**Calculated maximum shift of a host atom, outward shift of the neighbours and gap between filled and empty levels for point defects in crystals that contain hafnium**

The table gives maximum shift of a host atom, outward shift of the neighbours and gap between filled and empty levels of 11 point defects in crystals that contain hafnium. These are calculated values, obtained with PBEsol in VASP 6.6.1.

```
crystal	crystal structure	defect	max. shift of a host atom (Å)	mean outward shift of neighbours (Å)	gap between filled and empty levels (eV)
HfIN	–	N vacancy, sheet, cell of 23 atoms	0.076	0.0	0.000
Hf3Sn3N8	R-3m	N vacancy (next to 3 Hf and 1 Sn), cell of 27 atoms	0.184	0.0	0.000
HfSiC2	P3m1	C vacancy (site 3 of 6), cell of 35 atoms	0.313	0.0	0.000
ZrHf2TiO8	Pm	O vacancy (next to 2 Hf and 1 Zr), cell of 23 atoms	0.090	0.0	0.000
Hf3GeO8	P-4m2	Hf vacancy (site 2 of 2), cell of 23 atoms	1.104	-0.1	0.018
Zr2HfTiO8	Immm	O vacancy (next to 1 Hf and 2 Zr), cell of 35 atoms	0.073	0.0	0.041
HfSi5N8	I-4	N vacancy (next to 2 Si), cell of 27 atoms	0.329	0.0	0.084
HfTiAl4O10	Amm2	Al vacancy (site 1 of 2), cell of 47 atoms	0.268	0.2	0.155
HfSn3S8	R-3m	Sn vacancy, cell of 23 atoms	0.825	-0.2	0.844
Zr3HfO8	Amm2	Hf-on-Zr antisite (site 1 of 2), cell of 24 atoms	0.020	0.0	4.109
ZrHfO4	P-4m2	Zr-on-Hf antisite, cell of 48 atoms	0.018	0.0	4.189
```

The maximum shift of a host atom does not follow the gap between filled and empty levels in any clear way in this set.